# Distance to the site's neighbours and density of states near the Fermi level of point defects in crystals that contain oxygen

Listed: distance to the site's neighbours and density of states near the Fermi level of 12 point defects in crystals that contain oxygen, computed with r2SCAN in the unnamed plane-wave code.

```
crystal       crystal structure                      defect  mean distance to neighbours (Å)  DOS within 0.4 eV of the Fermi level (states/eV per atom)
Cd5HgO6                    C2/m  Ga-doped, cell of 36 atoms                            2.071                                                      0.038
LaNiO3                     R-3c  Br-doped, cell of 40 atoms                            2.230                                                      0.114
Gd2BiO2                  I4/mmm                       25% F                            2.384                                                      0.186
ZrHfCO                      R3m   N-doped, cell of 28 atoms                            2.328                                                      0.268
VO2                    P4_2/mnm  Ag-doped, cell of 24 atoms                            2.215                                                      0.291
NbO                       Pm-3m   N-doped, cell of 24 atoms                            2.065                                                      0.317
MgCu2O3                    Pmmn  Ag-doped, cell of 48 atoms                            2.175                                                      0.333
Sr2Ti2Sb2OF2             I4/mmm  Sn-doped, cell of 36 atoms                            2.889                                                      0.334
Ti2O                  CdI2 type   S-doped, cell of 27 atoms                            2.272                                                      0.396
CaRuO3                   P6_322  In-doped, cell of 30 atoms                            2.238                                                      0.540
IrO2                       Pa-3  In-doped, cell of 24 atoms                            2.134                                                      0.588
PaSO               half-Heusler  As-doped, cell of 24 atoms                            2.737                                                      1.400
```

The largest distance to the site's neighbours is found for Sn-doped Sr2Ti2Sb2OF2 (2.889 Å), the smallest for N-doped NbO (2.065 Å). No clear relation between the distance to the site's neighbours and the density of states near the Fermi level is seen in this table.